## The minimum optical phonon frequency and Fermi velocity of crystals of three elements

The table below lists the minimum optical phonon frequency and Fermi velocity of 11 crystals of three elements, as calculated with PBE in Quantum ESPRESSO.

```json
[
  {"crystal": "GaAgO2", "structure": "P3m1", "min. optical phonon at Γ (cm⁻¹)": 27, "mean Fermi velocity (×10⁵ m/s)": 1.28},
  {"crystal": "FeCo2Pt", "structure": "Heusler", "min. optical phonon at Γ (cm⁻¹)": 165, "mean Fermi velocity (×10⁵ m/s)": 2.36},
  {"crystal": "AlWN2", "structure": "P3m1", "min. optical phonon at Γ (cm⁻¹)": 174, "mean Fermi velocity (×10⁵ m/s)": 2.39},
  {"crystal": "TiNbN2", "structure": "P3m1", "min. optical phonon at Γ (cm⁻¹)": 136, "mean Fermi velocity (×10⁵ m/s)": 2.83},
  {"crystal": "Ta2CN", "structure": "P-6m2", "min. optical phonon at Γ (cm⁻¹)": 127, "mean Fermi velocity (×10⁵ m/s)": 3.89},
  {"crystal": "NbMoN2", "structure": "P-3m1", "min. optical phonon at Γ (cm⁻¹)": 189, "mean Fermi velocity (×10⁵ m/s)": 5.92},
  {"crystal": "SiH2Se", "structure": "P4/mmm", "min. optical phonon at Γ (cm⁻¹)": -32, "mean Fermi velocity (×10⁵ m/s)": 6.48},
  {"crystal": "HfNbC2", "structure": "P4/mmm", "min. optical phonon at Γ (cm⁻¹)": 186, "mean Fermi velocity (×10⁵ m/s)": 6.95},
  {"crystal": "TaWMo2", "structure": "Heusler", "min. optical phonon at Γ (cm⁻¹)": 161, "mean Fermi velocity (×10⁵ m/s)": 7.17},
  {"crystal": "Al2CuRh", "structure": "P4/mmm", "min. optical phonon at Γ (cm⁻¹)": 125, "mean Fermi velocity (×10⁵ m/s)": 7.19},
  {"crystal": "MgInPd2", "structure": "Heusler", "min. optical phonon at Γ (cm⁻¹)": 100, "mean Fermi velocity (×10⁵ m/s)": 9.50}
]
```

Across these crystals, the Fermi velocity varied without any evident pattern with respect to the minimum optical phonon frequency. Of the crystals in the table, MgInPd2 had the highest Fermi velocity, at 9.50 ×10⁵ m/s, and GaAgO2 the lowest, at 1.28 ×10⁵ m/s.

Where the table gave a phonon frequency below zero, this was to be read as an imaginary frequency, and it showed that the structure was unstable in this form.